Below are minimum direct gap, electron affinity and ionisation energy of 9 sheets that contain lead. All values come from r2SCAN calculations in VASP. The crystal structures were relaxed beforehand with rev-vdW-DF2.

| crystal | form | minimum direct gap (eV) | electron affinity (eV) | ionisation energy (eV) |
|---|---|---|---|---|
| PbCl2 | parallel, Cl over Pb | 3.760 | 4.130 | 7.613 |
| SnPbO2 | 4 layers | 1.962 | 3.884 | 4.944 |
| PbO | single layer | 3.118 | 1.703 | 4.821 |
| PbSeO3 | 2 layers | 3.702 | 2.432 | 6.099 |
| PbBr2 | parallel, Br over Pb | 3.217 | 4.116 | 7.242 |
| PbSe | 3 layers | 1.338 | 3.263 | 4.593 |
| PbBi2Te4 | 2 layers | 0.825 | 4.338 | 5.163 |
| PbSb2Te4 | 2 layers | 0.532 | 4.284 | 4.816 |
| Pb3SO6 | single layer | 3.254 | 3.075 | 6.226 |

The largest minimum direct gap is found for PbCl2 and the smallest minimum direct gap for PbSb2Te4, at 3.760 eV and 0.532 eV. Where the minimum direct gap is larger, the ionisation energy is mostly higher as well. The trend does not hold for PbO and PbBi2Te4. With 3.118 eV against 0.825 eV, the minimum direct gap of PbO is larger, while its ionisation energy, 4.821 eV against 5.163 eV, is lower. PbSeO3 is a further exception: its minimum direct gap is larger than that of PbBr2 (3.702 eV against 3.217 eV), yet its ionisation energy is lower (6.099 eV against 7.242 eV). The mean minimum direct gap is 3.009 eV for the 4 crystals that contain oxygen and 1.934 eV for the remainder.